The table lists the ionisation energy, electron affinity and band gap of 15 films with (010) faces that contain germanium, calculated with PBE in CP2K 2026.2. The calculations rest on structures relaxed earlier with PBEsol.

\begin{tabular}{lrrrrr}
\hline
crystal & crystal structure & film & ionisation energy (eV) & electron affinity (eV) & band gap (eV) \\
\hline
Si2Ge2F(010) & – & 13 Å, H-capped, F at the surface & 6.87 & 6.49 & 0.37 \\
Ge2SiN4(010) & P2\_1/m & 4.5 Å & 6.02 & 5.46 & 0.56 \\
Si3GeBr(010) & – & 13 Å, H-capped, Br at the surface & 5.32 & 4.70 & 0.62 \\
Si6Ge3C(010) & Cm & 7.5 Å & 4.64 & 4.46 & 0.18 \\
Ge4TeSeS2(010) & Cm & 5.9 Å & 4.91 & 4.26 & 0.65 \\
Ge5Te3S2(010) & Cm & 6.0 Å & 4.66 & 4.09 & 0.57 \\
Ag2GeS3(010) & Cmc2\_1 & 3.5 Å & 5.41 & 3.88 & 1.53 \\
Si3GeH(010) & – & 13 Å, H-capped, H at the surface & 4.47 & 3.71 & 0.77 \\
Si5Ge(010) & Imm2 & 17.4 Å, H-capped & 4.56 & 3.62 & 0.93 \\
Si3Ge(010) & Pmn2\_1 & 7.8 Å, H-capped & 4.75 & 3.50 & 1.25 \\
SiGe5(010) & Imm2 & 6.0 Å, H-capped & 4.77 & 3.44 & 1.33 \\
SiGe(010) & Cm & 7.9 Å, H-capped & 4.64 & 3.42 & 1.23 \\
GeSnN2(010) & Ima2 & 7.7 Å & 4.67 & 3.35 & 1.31 \\
SiGe3Sn2(010) & Cm & 8.4 Å, H-capped & 4.25 & 3.22 & 1.03 \\
Si3Ge2Sn(010) & Imm2 & 4.0 Å, H-capped & 4.57 & 3.06 & 1.51 \\
\hline
\end{tabular}

The ionisation energy ranges from 4.25 eV for SiGe3Sn2(010) to 6.87 eV for Si2Ge2F(010). Ordered by electron affinity, the crystals fall roughly into the same order of ionisation energy.

The trend does not hold for Si3GeH(010) relative to GeSnN2(010). The electron affinity is larger for Si3GeH(010) (3.71 eV) than for GeSnN2(010) (3.35 eV), while the ionisation energy is lower for Si3GeH(010) (4.47 eV) than for GeSnN2(010) (4.67 eV). A further exception is Si6Ge3C(010), which has a larger electron affinity than SiGe5(010) (4.46 eV against 3.44 eV) but a lower ionisation energy (4.64 eV against 4.77 eV).